We compute the band gaps of 9 crystals that contain phosphorus with LDA, using PySCF, and collect the results in the table below. We relax all crystal structures with r2SCAN before these calculations. We obtain the mean atomic mass from the chemical formula, not from the calculations.

```
crystal    structure  band gap (eV)  mean atomic mass (u)
ScPO4       I4_1/amd           4.42                  23.3
GaB5P6          P31m           0.99                  25.8
GaBP2             Cm           0.92                  35.6
Al3InP4        I-42m           1.62                  40.0
Ga2BP3        Cmc2_1           1.11                  40.5
Ca2LaPC         P4mm           0.00                  52.4
Mo3As2P          R32           0.00                  78.1
ZnPbP2         P-4m2           0.00                  83.6
Ba2TlPCl2      P-6m2           0.53                  96.8
```

A larger band gap mostly goes with a lower mean atomic mass in this set. Compared with GaB5P6, Al3InP4 has a larger band gap (1.62 eV against 0.99 eV), yet a higher mean atomic mass (40.0 u against 25.8 u), contrary to the trend. Ga2BP3 and GaBP2 form another exception. Ga2BP3 has the larger band gap (1.11 eV versus 0.92 eV), yet its mean atomic mass is higher (40.5 u versus 35.6 u).